Crystals of two elements compared by formation energies

Below are formation energies of 9 crystals of two elements. None of the values is measured. They were computed in VASP with r2SCAN+rVV10. The mean atomic mass is not a calculated result. It follows from the formula.

| crystal | structure | mean atomic mass (u) | formation energy (eV/atom) |
|---|---|---|---|
| SO2 | Aea2 | 21.35 | -1.152 |
| TeO2 | Aea2 | 53.20 | -0.856 |
| SiGe | Imm2 | 50.36 | 0.128 |
| PbSe | Cmcm | 143.09 | -0.657 |
| CO2 | Pbcn | 14.67 | -1.348 |
| PbO | P6_3mc | 111.60 | -1.222 |
| SeO2 | Aea2 | 36.99 | -0.608 |
| Sn3O4 | P2_1/c | 60.02 | -1.676 |
| CdS | Cmcm | 72.23 | -0.629 |

In this set, the mean atomic mass does not follow the formation energy in any clear way. Down one group: SO2 -1.152 eV/atom, SeO2 -0.608 eV/atom, TeO2 -0.856 eV/atom. The formation energy does not change in one direction throughout. A mean formation energy of -1.144 eV/atom holds for the 6 crystals that contain oxygen. The remaining ones average -0.386 eV/atom. No crystal here exceeds SiGe in formation energy, at 0.128 eV/atom. None falls below Sn3O4, at -1.676 eV/atom.